**Table of defect formation energy and maximum shift of a host atom for a set of point defects in crystals that contain antimony**

This report covers 15 point defects in crystals that contain antimony. Their defect formation energy and maximum shift of a host atom were obtained from rev-vdW-DF2 calculations carried out in VASP and are given in the following table.

```
crystal,crystal structure,defect,defect formation energy (eV),max. shift of a host atom (Å)
Sb4Te2Se3S,Cm,"Se-on-Te antisite (site 2 of 2), cell of 30 atoms",-0.180,0.04
Bi2Sb2Te5Se,Pm,"Bi-on-Sb antisite (next to 1 Se and 5 Te), cell of 30 atoms",-0.239,0.09
GeBiSb3Te7,P3m1,"Sb-on-Te antisite (site 7 of 7), cell of 36 atoms",0.578,0.12
SnBiSbTe4,R3m,"Bi-on-Te antisite (next to 3 Bi), cell of 28 atoms",0.555,0.12
Sb2TeSe2,R3m,"Sb vacancy (next to 3 Se and 3 Te), cell of 34 atoms",1.916,0.12
GeBiSbS4,R3m,"Bi-on-Ge antisite, cell of 28 atoms",0.006,0.12
GeSb2Te4,R3m,"Sb-on-Ge antisite, cell of 28 atoms",0.362,0.13
ScGe2SbTe5,P3m1,"Sb-on-Sc antisite, cell of 36 atoms",2.726,0.20
BiSb3Te3Se3,Cm,"Se-on-Sb antisite (next to 3 Se and 3 Te), cell of 30 atoms",1.176,0.29
GeSb2Te2Se2,R3m,"Te vacancy (next to 6 Sb), cell of 27 atoms",1.572,0.30
GaGe2SbTe5,P3m1,"Ge-on-Te antisite (next to 3 Sb), cell of 36 atoms",0.765,0.30
SnBiSbSe4,R3m,"Se-on-Bi antisite, cell of 28 atoms",1.543,0.36
InGe2SbSe5,P3m1,"Ge interstitial, cell of 37 atoms",0.774,0.54
GeBiSbTe4,R3m,"Sb interstitial, cell of 29 atoms",2.368,0.96
Sb6Te7Se2,C2/m,"Sb interstitial, cell of 31 atoms",1.672,1.09
```

The largest maximum shift of a host atom in the table belongs to the Sb interstitial in Sb6Te7Se2 (1.09 Å), the smallest to the Se-on-Te antisite in Sb4Te2Se3S (0.04 Å). Crystals with a higher defect formation energy tend to have a larger maximum shift of a host atom as well, although the relation is not strict. The Sb vacancy in Sb2TeSe2 and the Ge-on-Te antisite in GaGe2SbTe5 form an exception: the higher defect formation energy belongs to the Sb vacancy in Sb2TeSe2 (1.916 eV, compared with 0.765 eV), whereas its maximum shift of a host atom (0.12 Å) is smaller than that of the Ge-on-Te antisite in GaGe2SbTe5 (0.30 Å). A further exception is found for the Sb-on-Sc antisite in ScGe2SbTe5 and the Ge interstitial in InGe2SbSe5. The defect formation energy of the Sb-on-Sc antisite in ScGe2SbTe5 is higher (2.726 eV against 0.774 eV), yet its maximum shift of a host atom is smaller than that of the Ge interstitial in InGe2SbSe5 (0.20 Å against 0.54 Å).